Minimum optical phonon frequency and Poisson's ratio for a set of crystals of three elements

Calculated minimum optical phonon frequency and Poisson's ratio are tabulated for 11 crystals of three elements. Calculations were done with MACE-MPA-0 in MACE.

| crystal | structure | min. optical phonon at Γ (cm⁻¹) | Poisson's ratio |
|---|---|---|---|
| VWAs2 | P-3m1 | 145.0 | 0.2480 |
| Si3Ge3N8 | Cc | 128.1 | 0.2610 |
| TaSbO5 | P2/m | −141.6 | 0.2682 |
| AlGa4Sb5 | I-4 | 69.0 | 0.2820 |
| Na2SnO3 | Cmcm | 96.2 | 0.3027 |
| TiAl6Co | P-6m2 | −73.5 | 0.3117 |
| FeCoPt | P3m1 | 83.2 | 0.3236 |
| AlAuS2 | R-3m | 85.6 | 0.3318 |
| MgTi2Ga | I-4m2 | 97.1 | 0.3337 |
| MnFePt2 | Pmmm | 92.1 | 0.3362 |
| Pt3SiGe | Cmcm | 34.6 | 0.3617 |

The Poisson's ratio ranges from 0.2480 for VWAs2 to 0.3617 for Pt3SiGe. No clear relation between the Poisson's ratio and the minimum optical phonon frequency is seen in this table. A mean Poisson's ratio of 0.3405 is found for the 3 crystals that contain platinum, against 0.2924 for the rest. In the phonon table, an imaginary frequency is listed as a negative value. Such a mode means that the structure is unstable as given.